The table lists the density of states near the Fermi level, change in volume per atom, distance to the site's neighbours and substitution energy of 7 lead-doped crystals that contain platinum, calculated with HSE06 in the unnamed plane-wave code.

<table>
<tr><th>crystal</th><th>crystal structure</th><th>defect</th><th>DOS within 0.4 eV of the Fermi level (states/eV per atom)</th><th>change in volume (%)</th><th>mean distance to neighbours (Å)</th><th>substitution energy (eV)</th></tr>
<tr><td>AlPt3</td><td>Cu3Au type</td><td>Pb-doped, cell of 32 atoms</td><td>0.473</td><td>2.09</td><td>2.84</td><td>2.527</td></tr>
<tr><td>GaPt5P</td><td>P4/mmm</td><td>Pb-doped, cell of 28 atoms</td><td>0.163</td><td>2.08</td><td>2.87</td><td>1.823</td></tr>
<tr><td>Ti2Al2Cu2PtIr</td><td>P-4m2</td><td>Pb-doped, cell of 32 atoms</td><td>0.379</td><td>2.07</td><td>2.78</td><td>2.000</td></tr>
<tr><td>MgPt5P</td><td>P4/mmm</td><td>Pb-doped, cell of 28 atoms</td><td>0.213</td><td>1.73</td><td>2.86</td><td>1.962</td></tr>
<tr><td>In2Pt</td><td>antifluorite</td><td>Pb-doped, cell of 24 atoms</td><td>0.372</td><td>0.88</td><td>2.81</td><td>0.653</td></tr>
<tr><td>PtSn2</td><td>fluorite</td><td>Pb-doped, cell of 24 atoms</td><td>0.294</td><td>0.78</td><td>2.89</td><td>0.406</td></tr>
<tr><td>InPt7</td><td>Fm-3m</td><td>Pb-doped, cell of 32 atoms</td><td>0.794</td><td>0.74</td><td>2.84</td><td>1.241</td></tr>
</table>

The table shows a tendency for the substitution energy to increase with the change in volume per atom. Pb-doped GaPt5P and Pb-doped Ti2Al2Cu2PtIr go against this tendency: Pb-doped GaPt5P has the larger change in volume per atom (2.08 % against 2.07 %), yet its substitution energy is lower (1.823 eV against 2.000 eV). Pb-doped AlPt3 has the highest substitution energy in the table, 2.527 eV, and Pb-doped PtSn2 the lowest, 0.406 eV. The defects are neutral, and their energies refer to atoms exchanged with the pure elements.